# Calculated minimum direct gaps of crystals that contain phosphorus

For 12 crystals that contain phosphorus, the minimum direct gaps were calculated with mBJ, using VASP, and are collected in the table that follows. The crystal structures used here had previously been relaxed with PBE. Unlike the other columns, the mean atomic mass is not calculated but obtained from the formula of each crystal.

| crystal | structure | minimum direct gap (eV) | mean atomic mass (u) |
|---|---|---|---|
| Zn2P2O7 | C2/m | 6.432 | 27.7 |
| Al2Ga3As3P2 | Imm2 | 2.182 | 55.0 |
| MgSiP2 | I-42d | 2.164 | 28.6 |
| AlGa6As5P2 | Cm | 1.720 | 63.0 |
| Li5HfP3 | C2/c | 1.522 | 34.0 |
| LiZr2PO6 | P4/mmm | 1.232 | 31.6 |
| Ga5Sb2As2P | Cm | 0.780 | 77.3 |
| In4As3P | I-42m | 0.588 | 89.4 |
| AlGa2SbP2 | P3m1 | 0.477 | 58.4 |
| In6SbAs4P | R3 | 0.428 | 95.1 |
| In4SbAs2P | P-42m | 0.258 | 95.2 |
| AlGaBiP | Pmm2 | 0.209 | 84.2 |

A general tendency may be observed here: the higher the mean atomic mass, the smaller, as a rule, the minimum direct gap. Consider, as a counterexample, Al2Ga3As3P2 and LiZr2PO6. The mean atomic mass is 55.0 u for Al2Ga3As3P2 and 31.6 u for LiZr2PO6, whereas the minimum direct gap is 2.182 eV and 1.232 eV, so the minimum direct gap of Al2Ga3As3P2 is larger despite its higher mean atomic mass. Averaged over the 4 crystals that contain antimony, the minimum direct gap is 0.486 eV. For the remaining crystals the mean is 2.006 eV.